### Results for crystals of space group P-1 that contain nitrogen: lattice parameter b, mean nearest-neighbour distance and formation energy

Calculations with PET-MAD-S 1.6+D3(BJ) in UPET yield the lattice parameter b, mean nearest-neighbour distance and formation energy of 6 crystals of space group P-1 that contain nitrogen, which the table collects.

| crystal | b (Å) | mean nearest-neighbour distance (Å) | formation energy (eV/atom) |
|---|---|---|---|
| YScN2 | 6.631 | 2.28 | -2.1227 |
| HgH4C3NF2 | 7.273 | 1.44 | -0.5037 |
| SnH22C16Br6N2F2 | 8.074 | 1.33 | -0.3544 |
| HgH4C3NCl2 | 8.101 | 1.49 | -0.2998 |
| HgH4C3Br2N | 8.288 | 1.52 | -0.2693 |
| HgH4C3I2N | 8.531 | 1.56 | -0.2227 |

Whichever of formation energy and lattice parameter b is used for sorting, the crystals come out in the same order. Of the crystals in the table, HgH4C3I2N has the highest formation energy, -0.2227 eV/atom, and YScN2 the lowest formation energy, -2.1227 eV/atom.